Using VASP and r2SCAN, we calculated the net spin moment per atom and band gap on the k-point mesh for 7 crystals that contain manganese, and the table shows the results. The crystal structures were relaxed beforehand with PBE+U, a different method from the one used for these values. A gap below 0.1 eV counts as zero.

| crystal | structure | net moment per atom (μB) | gap on the k-point mesh (eV) |
|---|---|---|---|
| Cs3MnNi2F9 | P6_3/mmc | 0.000 | 3.0 |
| Na2ScMnF7 | Ima2 | 0.000 | 3.0 |
| LiMnInF6 | P321 | 0.555 | 2.4 |
| Mn2FePb2O8 | P2_1/m | 0.000 | 0.3 |
| MnSbO3 | C2/m | 0.800 | 0.0 |
| Mn3BiF12 | Im-3m | 0.750 | 0.0 |
| Sr4Mn3MoO12 | P4/mmm | 0.550 | 0.0 |

The net spin moment per atom generally moves against the band gap on the k-point mesh. Crystals with a larger band gap on the k-point mesh mostly show a smaller net spin moment per atom, even if not all of them do. The trend does not hold for LiMnInF6 and Mn2FePb2O8. With 2.4 eV against 0.3 eV, LiMnInF6 is the one whose band gap on the k-point mesh is larger, but its net spin moment per atom is larger (0.555 μB against 0.000 μB).